Computed density, minimum direct gap and volume per atom for crystals of space group I4/mmm

For 11 crystals of space group I4/mmm, the density, minimum direct gap and volume per atom were calculated with PBEsol using VASP 6.6.1. The results are tabulated below.

| crystal | density (g/cm³) | minimum direct gap (eV) | volume per atom (Å³) |
|---|---|---|---|
| Li2SnBr4Cl2 | 3.422 | 1.4 | 28.2 |
| Na4I2O | 3.525 | 2.3 | 24.3 |
| Ba3Y2S6 | 4.002 | 1.5 | 29.5 |
| CsBrF | 4.291 | 2.7 | 29.9 |
| Sr2TiN2F2 | 4.703 | 0.4 | 14.6 |
| CsLi2CuO2 | 4.749 | 2.4 | 14.1 |
| Ba3Sc2O6 | 5.436 | 2.0 | 16.6 |
| ZnPb4Se5 | 7.965 | 0.7 | 26.9 |
| Li2Ta2PbO7 | 8.106 | 2.8 | 11.9 |
| HfSn2O6 | 8.701 | 1.0 | 10.9 |
| BaTa2Bi2O9 | 9.269 | 2.4 | 13.6 |

- Comparing the density with the minimum direct gap gave no clear pattern for this set.
- Sr2TiN2F2 and CsLi2CuO2 had nearly the same density (4.703 g/cm³ and 4.749 g/cm³) but clearly different values of minimum direct gap (0.4 eV and 2.4 eV).
- Of the crystals in the table, Li2Ta2PbO7 had the largest minimum direct gap (2.8 eV) and Sr2TiN2F2 the smallest minimum direct gap (0.4 eV).